Results for point defects in crystals that contain nickel: substitution energy and gap between filled and empty levels

For 7 point defects in crystals that contain nickel, we calculated substitution energy and gap between filled and empty levels with r2SCAN as implemented in the unnamed code, and the results are collected below.

\begin{tabular}{lrrrr}
\hline
crystal & crystal structure & defect & substitution energy (eV) & gap between filled and empty levels (eV) \\
\hline
BaNiO2 & Cmcm & Pt-doped, cell of 32 atoms & 1.220 & 0.74 \\
GeNi2O4 & spinel & Cl-doped, cell of 56 atoms & 3.920 & 0.28 \\
Rb4Ni3Pd3S8 & C2 & Al-doped, cell of 36 atoms & -0.273 & 0.00 \\
NiCN2 & Cmcm & P-doped, cell of 32 atoms & 2.113 & 0.95 \\
FeNiSb & R3m & Au-doped, cell of 24 atoms & 1.077 & 0.00 \\
MnNiF6 & R-3 & Mg-doped, cell of 32 atoms & 1.139 & 0.02 \\
TiNiO3 & R-3 & F-doped, cell of 40 atoms & 0.158 & 0.00 \\
\hline
\end{tabular}

At one end of the substitution energy range we find Cl-doped GeNi2O4 with 3.920 eV, and at the other end Al-doped Rb4Ni3Pd3S8 with -0.273 eV. The substitution energy and the gap between filled and empty levels tend to go up together: where the substitution energy is higher, the gap between filled and empty levels is mostly larger as well. The tendency does not hold for Cl-doped GeNi2O4 compared with Pt-doped BaNiO2. Although the substitution energy of Cl-doped GeNi2O4 is higher, at 3.920 eV against 1.220 eV, its gap between filled and empty levels of 0.28 eV is smaller than the 0.74 eV of Pt-doped BaNiO2.

All defects here are neutral. Their energies refer to atoms exchanged with the pure elements.